## Crystals of three elements: calculated volume per atom and maximum zone-centre phonon frequency without LO shift

For 11 crystals of three elements, the volume per atom and maximum zone-centre phonon frequency without LO shift given below were obtained from MACE-MPA-0 calculations performed in MACE.

| crystal | volume per atom (Å³) | max. phonon at Γ, no LO shift (cm⁻¹) |
|---|---|---|
| Au2PdSn (P-6m2) | 21.8 | 150.61 |
| WGeSn (C2/m) | 17.2 | 219.19 |
| GdAgS2 (R3m) | 26.6 | 275.92 |
| KSe3Cl (R3m) | 32.0 | 295.43 |
| Mo2TeS3 (Ima2) | 20.3 | 360.77 |
| Zn2CuO3 (I-4m2) | 12.3 | 473.37 |
| Zr3TaC4 (P-6m2) | 14.6 | 541.17 |
| MgCu3O4 (Amm2) | 12.4 | 559.68 |
| Li6CO (P-6m2) | 9.9 | 601.35 |
| Ca2RhO4 (Cmce) | 12.8 | 601.83 |
| LuNbO4 (P-4m2) | 11.3 | 628.61 |

LuNbO4 has the highest maximum zone-centre phonon frequency without LO shift in the table (628.61 cm⁻¹), and Au2PdSn the lowest maximum zone-centre phonon frequency without LO shift (150.61 cm⁻¹). The data show a tendency for the volume per atom to be smaller in crystals whose maximum zone-centre phonon frequency without LO shift is higher. KSe3Cl and Au2PdSn depart from this tendency. KSe3Cl has the higher maximum zone-centre phonon frequency without LO shift (295.43 cm⁻¹ against 150.61 cm⁻¹), yet its volume per atom (32.0 Å³) is larger than that of Au2PdSn (21.8 Å³).